## Computed volume per atom and density for crystals of three elements

Calculated values of the volume per atom and density for 11 crystals of three elements are summarized below. The calculations used PBEsol as implemented in the unnamed plane-wave code.

| crystal | structure | volume per atom (Å³) | density (g/cm³) |
|---|---|---|---|
| Ta5NbN6 | Cm | 11.222 | 13.34 |
| YAlO3 | R32 | 11.314 | 4.81 |
| Hf2TiC3 | Cmmm | 11.521 | 10.59 |
| Cu2AgIr | I-4m2 | 13.437 | 13.20 |
| CaMgC4 | Cmmm | 14.807 | 2.10 |
| TiVGe4 | F222 | 14.842 | 7.26 |
| Co3Pt4Sn4 | P3m1 | 15.996 | 13.51 |
| YCu3Se3 | R-3 | 18.963 | 6.46 |
| SrZnSi | P6_3/mmc | 23.105 | 4.34 |
| Si2GeSn2 | Imm2 | 25.897 | 4.70 |
| Tl4Bi3Sb | I4/mmm | 29.622 | 10.97 |

The volume per atom does not follow the density in any evident way here. Dividing the mean atomic mass by the volume per atom gives the density. When these are expressed in u and Å³, the conversion to g/cm³ requires a factor of 1.6605. The density ranges from 2.10 g/cm³ for CaMgC4 to 13.51 g/cm³ for Co3Pt4Sn4.